# Calculated formation energy and volume per atom of crystals of space group Cmcm

Using VASP with PBE, we calculated the formation energy and volume per atom of 8 crystals of space group Cmcm. Here are the numbers. The mean atomic mass needs no calculation of this kind, since the formula fixes it.

| crystal | mean atomic mass (u) | formation energy (eV/atom) | volume per atom (Å³) |
|---|---|---|---|
| Mn2Tl5Ge5 | 124.58 | 0.14 | 24.7 |
| Mn2B2C | 28.70 | 0.08 | 8.0 |
| AlH3 | 7.50 | -0.01 | 10.0 |
| TmMn2Al10 | 42.20 | -0.29 | 15.9 |
| Pr2Ga9Fe3 | 76.92 | -0.34 | 17.1 |
| TbMn2OsSi4 | 71.42 | -0.49 | 14.4 |
| PrMn2ZnP3 | 58.44 | -0.56 | 19.8 |
| Tb3FeB7 | 55.30 | -0.57 | 11.5 |

The formation energy does not follow the mean atomic mass in any obvious way here.